Computed distance to the site's neighbours and change in volume per atom for a set of point defects in crystals that contain silicon

For 16 point defects in crystals that contain silicon, the table reports the distance to the site's neighbours and change in volume per atom. All entries come from r2SCAN calculations that we run in VASP 6.6.1.

```
crystal      crystal structure                      defect  mean distance to neighbours (Å)  change in volume (%)
SiGe5N8                    I-4                     12.5% S                             2.22                  11.2
Nb2WSi3C6                 P3m1  Sn-doped, cell of 48 atoms                             2.35                   4.3
Ti2SiGe                   C2/m                      25% As                             2.89                   2.4
Si                     diamond                    6.25% Al                             2.41                   1.7
Sr3LaSi8                   R32  As-doped, cell of 24 atoms                             2.57                   1.3
SrAlSi                   P-6m2  In-doped, cell of 24 atoms                             2.56                   1.2
ZrSiGeSnO8                  Pm                     6.25% N                             2.00                   1.0
Pd2Pt2Si3Ge                 Pm                    12.5% Au                             2.74                   0.8
Si4Ge3Sn2C3               P3m1                     16.7% N                             1.82                   0.7
ZnSiN2                    R-3m  Al-doped, cell of 28 atoms                             2.11                   0.4
Si3Ge                     P3m1  As-doped, cell of 36 atoms                             2.46                   0.2
TaSi3C4                   P3m1                     4.17% N                             2.02                  -0.4
Zr2HfTiSi4                  Pm                    12.5% Nb                             2.73                  -1.0
Si3Ge5Sn2                 Imm2                       10% P                             2.37                  -1.1
CaIn2Si2                  P4mm                      25% Mg                             3.02                  -1.9
ZrCuSi2                 P4/nmm                      25% Ta                             2.81                  -2.9
```

The change in volume per atom ranges from -2.9 % for ZrCuSi2 with 25% Ta to 11.2 % for SiGe5N8 with 12.5% S. No systematic connection between distance to the site's neighbours and change in volume per atom appears in these data.